## Point defects in crystals that contain lithium compared by maximum shift of a host atom, defect formation energy and outward shift of the neighbours

The table lists maximum shift of a host atom, defect formation energy and outward shift of the neighbours for 11 point defects in crystals that contain lithium. All values were calculated with SevenNet-0+D3(BJ) in SevenNet 0.13.0.

<table>
<tr><th>crystal</th><th>crystal structure</th><th>defect</th><th>max. shift of a host atom (Å)</th><th>defect formation energy (eV)</th><th>mean outward shift of neighbours (Å)</th></tr>
<tr><td>LiTaO3</td><td>R3c</td><td>Li-on-Ta antisite, cell of 40 atoms</td><td>0.25</td><td>12.235</td><td>0.06</td></tr>
<tr><td>LiBO2</td><td>I-42d</td><td>O vacancy, cell of 31 atoms</td><td>0.32</td><td>6.947</td><td>-0.27</td></tr>
<tr><td>Li2ZrF6</td><td>P-31m</td><td>Li vacancy, cell of 26 atoms</td><td>0.16</td><td>6.420</td><td>0.09</td></tr>
<tr><td>LiNO3</td><td>R-3c</td><td>Li vacancy, cell of 39 atoms</td><td>0.11</td><td>4.337</td><td>0.08</td></tr>
<tr><td>Li8CeO6</td><td>R-3</td><td>Li vacancy (3-fold site), cell of 29 atoms</td><td>0.17</td><td>3.583</td><td>0.16</td></tr>
<tr><td>LiC</td><td>Immm</td><td>Li vacancy, cell of 31 atoms</td><td>0.23</td><td>2.783</td><td>0.02</td></tr>
<tr><td>LiCl</td><td>Immm</td><td>Cl vacancy, +1.5% biaxial strain in the (110) plane, cell of 53 atoms</td><td>0.24</td><td>2.696</td><td>0.23</td></tr>
<tr><td>Li3N</td><td>P6/mmm</td><td>N vacancy, cell of 31 atoms</td><td>0.98</td><td>2.648</td><td>0.17</td></tr>
<tr><td>NaLiNb2O6</td><td>R3</td><td>Nb-on-Li antisite, cell of 40 atoms</td><td>0.22</td><td>2.333</td><td>-0.07</td></tr>
<tr><td>Li3Bi</td><td>P6_3/mmc</td><td>Bi vacancy, cell of 23 atoms</td><td>0.41</td><td>0.372</td><td>0.06</td></tr>
<tr><td>LiF</td><td>I4/mmm</td><td>Li vacancy, +0.5% biaxial strain in the (001) plane, cell of 31 atoms</td><td>0.10</td><td>0.065</td><td>0.09</td></tr>
</table>

The N vacancy in Li3N has the largest maximum shift of a host atom in the table: 0.98 Å. The Li vacancy in LiF has the smallest: 0.10 Å. Knowing the maximum shift of a host atom of a crystal here says little about its outward shift of the neighbours. The defects carry no charge. The energies assume atoms are exchanged with the pure elements.